### Table of volume per atom and formation energy for crystals of space group P3m1 that contain silver

Here we compare 12 crystals of space group P3m1 that contain silver. We calculate their volume per atom and formation energy with LDA, using SIESTA.

| crystal | volume per atom (Å³) | formation energy (eV/atom) |
|---|---|---|
| Al5Cu2Ag5 | 15.01 | −0.023 |
| Ag2AuSn | 18.43 | 0.081 |
| Li3Ag3BrCl5 | 17.99 | −1.346 |
| Ag2PdSn | 17.48 | −0.013 |
| InAgS2 | 23.58 | −0.450 |
| MgAg | 17.78 | −0.078 |
| NiAgPdSn | 17.26 | 0.130 |
| Li3Ag3I5Br | 24.87 | −1.039 |
| CuAgI2 | 29.05 | −0.351 |
| Ni2AgAuPd2Sn2 | 17.20 | 0.086 |
| AlCuAg | 14.09 | −0.023 |
| CuAgRu | 13.53 | 0.360 |

Of all entries, CuAgI2 shows the largest volume per atom (29.05 Å³), while CuAgRu shows the smallest volume per atom (13.53 Å³). Crystals with a larger volume per atom mostly have a lower formation energy. Compare NiAgPdSn and AlCuAg. The volume per atom of NiAgPdSn is larger, 17.26 Å³ against 14.09 Å³, but its formation energy is higher: 0.130 eV/atom against −0.023 eV/atom.

With LDA, volumes usually come out slightly too small. This raises the densities slightly.